Here I have collected band gap and mean nearest-neighbour distance for 15 films that contain nitrogen. All values were calculated with LDA, using GPAW.

| crystal | crystal structure | film | band gap (eV) | mean nearest-neighbour distance (Å) |
|---|---|---|---|---|
| B6AsP2N3(10-10) | P31m | 8.7 Å | 0.49 | 1.6231 |
| CuPN2(110) | I-42d | 9.3 Å | 1.68 | 1.7057 |
| Ge2SiN4(010) | P2_1/m | 6.0 Å | 1.40 | 1.7228 |
| B5P3N2(110) | – | 8 Å, N at the surface | 0.40 | 1.7288 |
| AlN(10-10) | wurtzite | 5.4 Å | 2.60 | 1.7855 |
| TiN(001) | rock salt | 8.3 Å | 0.00 | 2.0165 |
| HfTiN2(11-20) | P-6m2 | 6.0 Å | 0.00 | 2.0199 |
| TaNbN2(010) | Imm2 | 4.3 Å | 0.00 | 2.0508 |
| WN(11-20) | WC type | 5.7 Å | 0.00 | 2.0696 |
| ZrTiN2(110) | P4/mmm | 4.4 Å | 0.00 | 2.0835 |
| SrHfN2(11-20) | R-3m | 9.9 Å | 0.70 | 2.1842 |
| ZrN(10-10) | NiAs type | 10.9 Å | 0.00 | 2.2129 |
| Y3Sc2N5(001) | – | 12 Å, Sc at the surface | 0.00 | 2.2244 |
| Lu2Y3N5(001) | – | 12 Å, Lu at the surface | 0.00 | 2.2961 |
| La2Y3N5(001) | – | 12 Å, La at the surface | 0.00 | 2.3563 |

On the whole, the mean nearest-neighbour distance falls as the band gap rises: where the band gap is larger, the mean nearest-neighbour distance is mostly smaller. Compare SrHfN2(11-20) and TiN(001): band gap 0.70 eV and 0.00 eV, mean nearest-neighbour distance 2.1842 Å and 2.0165 Å. Here the crystal with the larger band gap has the larger mean nearest-neighbour distance, against the trend. AlN(10-10) likewise does not follow the pattern when set beside B6AsP2N3(10-10). With 2.60 eV against 0.49 eV, its band gap is larger, while its mean nearest-neighbour distance is larger: 1.7855 Å for AlN(10-10) and 1.6231 Å for B6AsP2N3(10-10). The largest mean nearest-neighbour distance in the table belongs to La2Y3N5(001) (2.3563 Å), the smallest to B6AsP2N3(10-10) (1.6231 Å).